For each of 13 crystals of two elements, the mean nearest-neighbour distance and birefringence were calculated with PBEsol using the unnamed code and are given in the table below.

| crystal | mean nearest-neighbour distance (Å) | birefringence, extraordinary less ordinary index |
|---|---|---|
| CO2 (P6_222) | 1.3865 | −0.002 |
| BeO (zinc blende) | 1.6450 | 0.000 |
| Al2O3 (R-3) | 1.8532 | −0.042 |
| Ge3N4 (Fd-3m) | 1.9252 | 0.000 |
| SnO2 (P6_222) | 1.9328 | 0.022 |
| In2O3 (Ia-3) | 2.1427 | 0.000 |
| ZrO2 (fluorite) | 2.1928 | 0.000 |
| GeS2 (I-42d) | 2.2317 | 0.057 |
| ZnS (R3m) | 2.3189 | 0.011 |
| CaF2 (P4/mmm) | 2.3666 | 0.055 |
| MgTe (wurtzite) | 2.7871 | 0.026 |
| AcCl3 (P6_3/m) | 2.9997 | 0.075 |
| CsCl (CsCl type) | 3.5232 | 0.000 |

Crystals with a larger mean nearest-neighbour distance mostly have a higher birefringence as well. The tendency does not hold for CsCl and GeS2. Although CsCl has the larger mean nearest-neighbour distance, 3.5232 Å against 2.2317 Å, its birefringence of 0.000 is lower than the 0.057 of GeS2.

For the 6 crystals that contain oxygen, the mean birefringence is -0.004, compared with 0.032 for the others. Of all entries, AcCl3 has the highest birefringence (0.075). The lowest belongs to Al2O3 (-0.042).